In VASP, with LDA, the formation energy, density and density of states near the Fermi level were calculated for 12 crystals that contain barium, and the table reports the results.

| crystal | structure | formation energy (eV/atom) | density (g/cm³) | DOS within 0.2 eV of the Fermi level (states/eV per atom) |
|---|---|---|---|---|
| Ba2ZrTaO6 | Fm-3m | −3.54 | 7.75 | 0.18 |
| Ba2TiNbO6 | Fm-3m | −3.44 | 6.62 | 0.20 |
| Ba2TiTaO6 | P4/mmm | −3.45 | 7.71 | 0.21 |
| BaSrNb2O6 | P4/mmm | −3.29 | 6.47 | 0.24 |
| BaLaTi2O6 | Fm-3m | −3.61 | 6.48 | 0.24 |
| BaMn2BiSb | P3m1 | 0.04 | 7.07 | 0.50 |
| Ba6PtSnO2 | P4/mmm | −1.41 | 6.57 | 0.58 |
| BaFe2S4 | I4/m | −1.12 | 4.80 | 0.60 |
| BaHfPt2 | Amm2 | −0.59 | 11.97 | 0.72 |
| BaCaRu2O6 | I-42m | −2.18 | 6.78 | 0.80 |
| BaGe | NiAs type | −0.06 | 5.05 | 1.01 |
| Ba6ZrSnO2 | P4/mmm | −1.09 | 5.75 | 1.15 |

Of all entries, Ba6ZrSnO2 shows the highest density of states near the Fermi level and Ba2ZrTaO6 the lowest, with 1.15 states/eV per atom and 0.18 states/eV per atom respectively. Where the formation energy is higher, the density of states near the Fermi level is usually higher too.

An exception is BaMn2BiSb against BaCaRu2O6: BaMn2BiSb has the higher formation energy of the two (0.04 eV/atom against −2.18 eV/atom), yet its density of states near the Fermi level of 0.50 states/eV per atom is lower than that of BaCaRu2O6 (0.80 states/eV per atom). Averaged over the 3 crystals that contain titanium, the density of states near the Fermi level comes to 0.22 states/eV per atom. For the others the mean is 0.64 states/eV per atom.

Densities here may be slightly too high, since LDA usually gives volumes slightly smaller than measured.